Computed c-axis Drude plasma energy and formation energy for crystals that contain barium

The data set covers 13 crystals that contain barium. For each of them it gives the c-axis Drude plasma energy and formation energy, calculated with PBE using VASP 6.6.1.

```
crystal   structure  c-axis Drude plasma energy (eV)  formation energy (eV/atom)
BaPd2As2     I4/mmm                              4.9                     -0.7608
BaGa2B2      I4/mmm                              3.4                      0.2756
BaZn2B2      I4/mmm                              3.2                      0.3783
BaAu2        P6/mmm                              3.2                     -0.7677
BaSi2     CdI2 type                              3.1                     -0.3681
BaLi2        P6/mmm                              2.8                      0.0518
BaRu2        P6/mmm                              2.8                      0.4061
BaRu2Bi2     I4/mmm                              2.6                     -0.0737
BaRu2P2      I4/mmm                              2.6                     -0.9595
BaIr2B2      I4/mmm                              2.6                     -0.5052
BaRu2As2     I4/mmm                              2.3                     -0.6895
BaRh2B2      I4/mmm                              2.3                     -0.4937
BaAl4        I4/mmm                              2.2                     -0.2425
```

The highest c-axis Drude plasma energy in the table belongs to BaPd2As2, at 4.9 eV, and the lowest to BaAl4, at 2.2 eV. Knowing the c-axis Drude plasma energy of a crystal here says little about its formation energy.